# Minimum direct gap and ionisation energy for a set of films that contain calcium

The table lists the minimum direct gap and ionisation energy of 12 films that contain calcium, calculated with PBEsol in CP2K 2026.2.

| crystal | crystal structure | film | minimum direct gap (eV) | ionisation energy (eV) |
|---|---|---|---|---|
| Ca2Si(111) | antifluorite | 8.3 Å | 0.9 | 2.78 |
| CaCuP(11-20) | P6_3/mmc | 8.0 Å | 0.7 | 3.75 |
| CaCl2(111) | fluorite | 11.5 Å | 5.1 | 7.46 |
| Ca2BrN(11-20) | R-3m | 7.3 Å | 1.3 | 3.12 |
| Ca4SiGe(101) | P4/mmm | 4.1 Å | 0.8 | 2.72 |
| BaCaSn2S4(010) | – | 12 Å, Ca at the surface | 1.7 | 4.44 |
| CaGaN(100) | P4/nmm | 3.5 Å | 0.7 | 2.85 |
| Ba2CaMoO6(110) | Fm-3m | 11.8 Å | 2.3 | 5.13 |
| BaCa2F6(10-10) | P-3m1 | 14.0 Å | 5.9 | 6.78 |
| SrCaTi2O6(100) | I-42m | 8.1 Å | 2.5 | 6.34 |
| CaAl2Si2(11-20) | P-3m1 | 8.3 Å | 0.9 | 4.16 |
| Ca3In2As4(001) | Pnnm | 4.3 Å | 1.0 | 4.37 |

A higher ionisation energy tends to go with a larger minimum direct gap. Compare CaCuP(11-20) with Ca2Si(111): ionisation energy 3.75 eV against 2.78 eV, minimum direct gap 0.7 eV against 0.9 eV. The ionisation energy of CaCuP(11-20) is higher, and still its minimum direct gap is smaller. The highest ionisation energy in the table belongs to CaCl2(111), 7.46 eV, the lowest to Ca4SiGe(101), 2.72 eV.